Here are the calculated minimum direct gaps for 10 crystals of space group I-42m, obtained with revTPSS in VASP. Structure relaxation was done earlier, with PBE. The mean atomic masses are taken from the formulas and were not calculated.

| crystal | mean atomic mass (u) | minimum direct gap (eV) |
|---|---|---|
| Rb3NbTe4 | 107.5 | 1.7 |
| In2CdSe4 | 94.0 | 0.9 |
| Rb3NbSe4 | 83.1 | 2.2 |
| Cs3NbO8 | 51.6 | 3.1 |
| RbZr2InO6 | 47.9 | 1.7 |
| LaLuAl2O6 | 46.4 | 3.8 |
| KLaZr2O6 | 45.6 | 3.8 |
| Zr2HfTiO8 | 44.7 | 3.7 |
| LuYAl2O6 | 41.4 | 3.8 |
| Rb3NbO8 | 39.8 | 3.0 |

The mean minimum direct gap is 3.3 eV for the 7 crystals that contain oxygen and 1.6 eV for the remainder. In most cases, the crystal with the higher mean atomic mass has the smaller minimum direct gap. An exception is LaLuAl2O6: its mean atomic mass is higher than that of Rb3NbO8 (46.4 u against 39.8 u), yet its minimum direct gap is larger (3.8 eV against 3.0 eV).